Electron affinity and band gap computed for films that contain tin

The following data cover 6 films that contain tin. For each crystal they give the electron affinity and band gap, calculated with LDA in GPAW 26.7.0. The geometries used here come from an earlier relaxation with PBEsol.

| crystal | crystal structure | film | electron affinity (eV) | band gap (eV) |
|---|---|---|---|---|
| SnS(110) | Pnma | 9.4 Å | 4.587 | 0.7 |
| GeSnTe2(010) | Cm | 4.3 Å | 3.953 | 0.6 |
| Si3GeSn2(100) | Imm2 | 6.2 Å, H-capped | 3.763 | 1.0 |
| GeSn(10-10) | wurtzite | 3.7 Å, H-capped | 3.728 | 1.2 |
| Ge3Sn(11-20) | P3m1 | 8.3 Å, H-capped | 3.498 | 1.1 |
| SnF2(101) | P4_12_12 | 8.6 Å | 2.572 | 3.4 |

The band gap ranges from 0.6 eV for GeSnTe2(010) to 3.4 eV for SnF2(101). The data show a tendency for the band gap and the electron affinity to move in opposite directions. A crystal with a larger band gap mostly has a smaller electron affinity. SnS(110) runs against this tendency when compared with GeSnTe2(010). Its band gap is larger, with 0.7 eV as opposed to 0.6 eV. Its electron affinity, however, is larger, with 4.587 eV as opposed to 3.953 eV.